Listed are 11 crystals of space group P4/mmm that contain sulfur with their volume per atom and density, as calculated with PET-OMAD-S in UPET. Unlike the other quantities, the mean atomic mass is taken from the formula rather than calculated. Whether each of these crystals can be made is not shown by such calculations. Some of them exist only on paper.

```
crystal    volume per atom (Å³)  mean atomic mass (u)  density (g/cm³)
Mg2SeS                     18.8                  39.9              3.5
CaTi2SnS6                  20.5                  44.7              3.6
Zn2SO                      12.9                  44.7              5.7
Ca2SeS                     23.8                  47.8              3.3
BaMgS2                     26.2                  56.4              3.6
MgSnSeS                    22.3                  63.5              4.7
HfTi2PbS6                  19.4                  67.4              5.8
Sr2SeS                     28.2                  71.6              4.2
Na2HgSI                    29.6                  81.1              4.5
Ba2SeS                     33.6                  96.4              4.8
Pb2TeS                     30.0                 143.5              8.0
```

Crystals with a larger volume per atom generally have a higher mean atomic mass. Ca2SeS departs from this: its volume per atom is larger than that of HfTi2PbS6 (23.8 Å³ against 19.4 Å³), yet its mean atomic mass is lower (47.8 u against 67.4 u). The volume per atom of Na2HgSI (29.6 Å³) is close to that of Pb2TeS (30.0 Å³), while the mean atomic mass is 81.1 u and 143.5 u respectively.